Listed below are the elastic constant C44, Young's modulus, lattice parameter a and bulk modulus of 12 crystals with the fcc structure, each of them calculated at the MACE-MPA-0 level with MACE.

```
crystal  C44 (GPa)  Young's modulus (GPa)   a (Å)  bulk modulus (GPa)
Sr              10                     20  6.0294                14.2
Y               33                     56  5.0612                42.0
In               6                      9  4.7744                29.1
Sc              43                     67  4.6241                49.1
Zr              42                     55  4.5350                83.0
Mg              21                     38  4.5083                34.6
Li              12                     11  4.3085                12.9
Au              27                     56  4.1666               135.2
Pt              65                    138  3.9766               250.2
Ir             253                    584  3.8567               447.1
Rh             186                    384  3.8394               297.6
Ru             271                    527  3.8291               321.8
```

As a rough tendency, rather than a strict rule, the Young's modulus is higher for those crystals whose elastic constant C44 is higher. Zr runs against this tendency: its elastic constant C44 of 42 GPa is higher than that of Au (27 GPa), yet its Young's modulus, 55 GPa, is lower than the 56 GPa found for Au. Within this set, Ir has the highest Young's modulus, at 584 GPa, whereas In has the lowest Young's modulus, at 9 GPa.